Listing of Debye temperature, volume per atom, Young's modulus and density for crystals that contain niobium

All values below come from MACE-MPA-0 calculations in MACE 0.3.16 and give the Debye temperature, volume per atom, Young's modulus and density of 12 crystals that contain niobium.

| crystal | elastic Debye temperature (K) | volume per atom (Å³) | Young's modulus (GPa) | density (g/cm³) |
|---|---|---|---|---|
| Ta3NbGa4O16 (C2) | 483.7 | 11.020 | 201.8 | 7.35 |
| Ta2NbP3 (Pmc2_1) | 304.4 | 15.991 | 134.1 | 9.48 |
| LaYNb2O8 (P2) | 441.2 | 13.437 | 145.8 | 5.58 |
| HfTiNb2N4 (P2/m) | 545.6 | 10.821 | 310.9 | 8.98 |
| Ba2NbFeO6 (Fm-3m) | 457.6 | 13.893 | 176.4 | 6.21 |
| Ta5Nb (R-3m) | 268.1 | 18.779 | 181.1 | 14.70 |
| Ti2NbN3 (C2/m) | 713.7 | 9.976 | 351.6 | 6.40 |
| HfTi2NbO8 (Imm2) | 521.0 | 11.721 | 193.2 | 5.85 |
| NbAu (P4/nmm) | 208.6 | 18.270 | 97.3 | 13.17 |
| NbS (I4_1md) | 486.9 | 15.523 | 238.6 | 6.68 |
| ZrNbN2 (P4/mmm) | 522.4 | 11.637 | 256.0 | 7.57 |
| NbIr2RuO8 (Cmmm) | 407.3 | 11.399 | 175.8 | 8.58 |

A higher Debye temperature mostly goes with a higher Young's modulus. Exceptions exist, among them LaYNb2O8 and Ta5Nb. The Debye temperature of LaYNb2O8 is higher (441.2 K versus 268.1 K), while its Young's modulus is lower (145.8 GPa versus 181.1 GPa). Crystals that contain nitrogen (3 in the table) average 593.9 K in Debye temperature, against 397.6 K for the others. The Debye temperature ranges from 208.6 K for NbAu to 713.7 K for Ti2NbN3.